**Calculated band gap and effective electron mass of crystals of space group I-4**

Values of band gap and effective electron mass are given for 9 crystals of space group I-4. They were obtained from PBE calculations run in VASP. Before the calculations reported here, each structure was relaxed using r2SCAN. The column of mean atomic mass is obtained directly from the composition.

```
crystal,band gap (eV),electron mass (mₑ),mean atomic mass (u)
Zn4SiGeO8,2.4,0.3,35.0
Al4As2PN,0.9,0.2,37.8
Zn4SiSnO8,1.8,0.3,38.3
HfSi2SnO8,3.1,0.5,40.1
HfZn4SiO8,2.5,0.3,42.6
Ca2WTeO8,3.0,1.1,43.3
HfGe2SnO8,2.5,0.3,47.5
Ba2WTeO8,3.2,1.0,59.5
WPb2TeO8,2.5,1.4,71.2
```

Crystals with a higher mean atomic mass tend to have a larger effective electron mass. The trend does not hold for HfGe2SnO8 relative to HfSi2SnO8: mean atomic mass 47.5 u against 40.1 u, effective electron mass 0.3 mₑ against 0.5 mₑ. The crystal with the higher mean atomic mass thus has the smaller effective electron mass.